Calculated mean nearest-neighbour distance and band gap for crystals that contain zirconium

Listed here are 13 crystals that contain zirconium, each with its mean nearest-neighbour distance and band gap as calculated in SIESTA at the vdW-DF-C09 level.

```
crystal       structure  mean nearest-neighbour distance (Å)  band gap (eV)
ZrHfN2             Pmmn                                2.260           0.00
BaZrAl4SiGe3         Pm                                2.609           0.00
SrZrTe6            Amm2                                3.093           0.00
ZrCl3             P-31m                                2.530           0.00
ZrTiGe2            Cmmm                                2.649           0.00
Zr2Hf3N5           R-3m                                2.253           0.00
Sr2ZrHfN4          C2/m                                2.342           0.15
ZrSeS              P3m1                                2.601           0.40
ZrHfSeO3           Pmm2                                2.123           0.98
Ba2ZrSnO6        P4/mmm                                2.253           1.84
ZrGeO4            I-4m2                                1.956           2.65
Ba2ZrTiO6          Amm2                                2.132           2.66
SrZrO3             Pnma                                2.180           3.67
```

Sorting the table by mean nearest-neighbour distance shows the band gap mostly falling, so crystals with a larger mean nearest-neighbour distance usually have a smaller band gap. The tendency does not hold for ZrSeS and Zr2Hf3N5. Although the mean nearest-neighbour distance of ZrSeS is larger (2.601 Å against 2.253 Å), its band gap is larger than that of Zr2Hf3N5 (0.40 eV against 0.00 eV). ZrHfSeO3 and Ba2ZrTiO6 have nearly the same mean nearest-neighbour distance, 2.123 Å and 2.132 Å, yet their band gap differs clearly, at 0.98 eV and 2.66 eV. The 5 crystals that contain oxygen have a mean band gap of 2.36 eV, while the others average 0.07 eV.